### Table of surface energy and mean nearest-neighbour distance for films with (311) faces

Using UPET 0.3.1 and PET-MAD-S 1.6, we calculated the surface energy and mean nearest-neighbour distance for 13 films with (311) faces, and the table shows the results.

```
crystal,crystal structure,film,surface energy (J/m²),mean nearest-neighbour distance (Å)
AuGe2(311),fluorite,9.3 Å,0.741,2.585
Ta(311),bcc,3.5 Å,2.880,2.623
Rh(311),fcc,9.1 Å,2.613,2.609
Al2Pd(311),antifluorite,7.1 Å,1.692,2.473
Ru(311),fcc,9.2 Å,3.008,2.574
Cu3Pt(311),Cu3Au type,4.4 Å,1.991,2.497
Al2Ru(311),antifluorite,12.2 Å,1.803,2.443
Mn(311),fcc,13.6 Å,3.459,2.327
Ir(311),fcc,13.9 Å,2.934,2.651
SrF2(311),fluorite,5.3 Å,1.084,2.308
Mg(311),fcc,9.5 Å,0.824,3.116
Ag(311),fcc,9.8 Å,1.095,2.839
Cu(311),fcc,9.7 Å,1.862,2.468
```

No crystal in the table exceeds the surface energy of Mn(311), at 3.459 J/m², and none falls below that of AuGe2(311), at 0.741 J/m². Knowing the surface energy of a crystal here tells you little about its mean nearest-neighbour distance.